## Calculated effective hole mass and minimum direct gap for crystals that contain oxygen

Calculated with PBE+D3(BJ) in VASP 6.6.1, the effective hole mass and minimum direct gap of 12 crystals that contain oxygen are collected in the table below.

```
crystal,hole mass (mₑ),minimum direct gap (eV)
ZnO (zinc blende),0.35,0.65
Zn3CdSn2O6 (Pmm2),0.62,0.39
Nb2PbSb2O9 (I4/mmm),0.77,2.16
CdPb3O4 (P4mm),0.87,1.62
MgCd2Sn3O6 (P4mm),0.92,0.86
SnO2 (rutile),1.44,0.79
InClO (Pmmn),1.44,2.59
Bi2SeO5 (Aem2),1.66,2.88
LiAsO3 (R3m),1.97,1.11
Ti2CO2 (I-4m2),2.81,0.91
ZrHfSi2O8 (Pmm2),2.84,3.02
Al2AsPO8 (P222),4.59,3.60
```

The largest effective hole mass in the table belongs to Al2AsPO8, at 4.59 mₑ, and the smallest to ZnO, at 0.35 mₑ. In most pairs, the crystal with the larger minimum direct gap also has the larger effective hole mass. The tendency fails for Nb2PbSb2O9 and SnO2. Although Nb2PbSb2O9 has the larger minimum direct gap, 2.16 eV against 0.79 eV, its effective hole mass of 0.77 mₑ is smaller than the 1.44 mₑ of SnO2.